**Calculated band gap, formation energy and mean nearest-neighbour distance of crystals that contain magnesium**

Consider the following 12 crystals that contain magnesium. Their band gap, formation energy and mean nearest-neighbour distance were calculated using CP2K at the PBE+D4 level, and the results are given in the table.

```
crystal        structure  band gap (eV)  formation energy (eV/atom)  mean nearest-neighbour distance (Å)
RbKMg2F6           Fm-3m            6.8                       -3.26                                 2.22
Rb4SrMgZn2F12     I4/mmm            4.6                       -2.94                                 2.24
MgO             P6_3/mmc            3.1                       -2.59                                 2.03
Mg5ZnO6             Cmmm            2.5                       -2.45                                 2.12
Mg5ZnS6             Cmmm            1.3                       -1.45                                 2.58
Mg2PCl             P-6m2            0.9                       -0.96                                 2.61
Mg4ZnCd3Te8          R3m            1.2                       -0.65                                 2.76
Mg4AgAu3           Im-3m            0.0                       -0.44                                 2.84
Mg4Ag3Au           Im-3m            0.0                       -0.26                                 2.86
LiMg2Ag3           P-3m1            0.0                       -0.16                                 2.81
Li2MgAg3           P-3m1            0.0                       -0.16                                 2.73
Na5Mg              P-62m            0.0                        0.04                                 3.56
```

No crystal in the table exceeds the formation energy of Na5Mg, which is 0.04 eV/atom, and none falls below that of RbKMg2F6, which is -3.26 eV/atom. The band gap and the formation energy broadly move in opposite directions: the crystals with a larger band gap are, for the most part, those with a lower formation energy. This does not hold for every pair. Although the band gap of Mg4ZnCd3Te8 (1.2 eV) is larger than that of Mg2PCl (0.9 eV), the formation energy of Mg4ZnCd3Te8 is higher: -0.65 eV/atom against -0.96 eV/atom. The 4 crystals that contain silver have a mean formation energy of -0.26 eV/atom, while the others average -1.78 eV/atom. Calculations of this kind do not show whether all of these crystals can be made, and some of them exist only on paper.